Set: 7 point defects in crystals that contain sulfur. Quantities: maximum gap near the Fermi level, distance to the site's neighbours and change in volume per atom. Source: LDA calculations in GPAW.

| crystal | crystal structure | defect | max. gap near the Fermi level (eV) | mean distance to neighbours (Å) | change in volume (%) |
|---|---|---|---|---|---|
| ZnS | R3m | Cl-doped, cell of 24 atoms | 2.0 | 2.48 | 2.322 |
| WS2 | R3m | 12.5% Sb | 0.7 | 2.72 | 2.269 |
| FeS2 | Pnnm | Se-doped, cell of 24 atoms | 0.8 | 2.27 | 1.389 |
| IrSbS | Pmn2_1 | Se-doped, cell of 24 atoms | 0.4 | 2.51 | 1.029 |
| Zn8SeS7 | P3m1 | P-doped, cell of 48 atoms | 1.6 | 2.26 | 0.014 |
| WMoS4 | P-6m2 | 25% Sc, −0.5% biaxial strain in the (0001) plane | 0.5 | 2.44 | -0.986 |
| Cu2GePbS4 | I-4 | 25% Pt, −1.2% biaxial strain in the (001) plane | 0.3 | 2.43 | -2.349 |

Of all entries, Cl-doped ZnS shows the largest change in volume per atom, 2.322 %. At the other end is Cu2GePbS4 with 25% Pt, with -2.349 %. In most cases, where the change in volume per atom is larger, the maximum gap near the Fermi level is larger. The trend fails for WS2 with 12.5% Sb against P-doped Zn8SeS7. Change in volume per atom: 2.269 % and 0.014 %. Maximum gap near the Fermi level: 0.7 eV and 1.6 eV. The maximum gap near the Fermi level of WS2 with 12.5% Sb is smaller despite the larger change in volume per atom.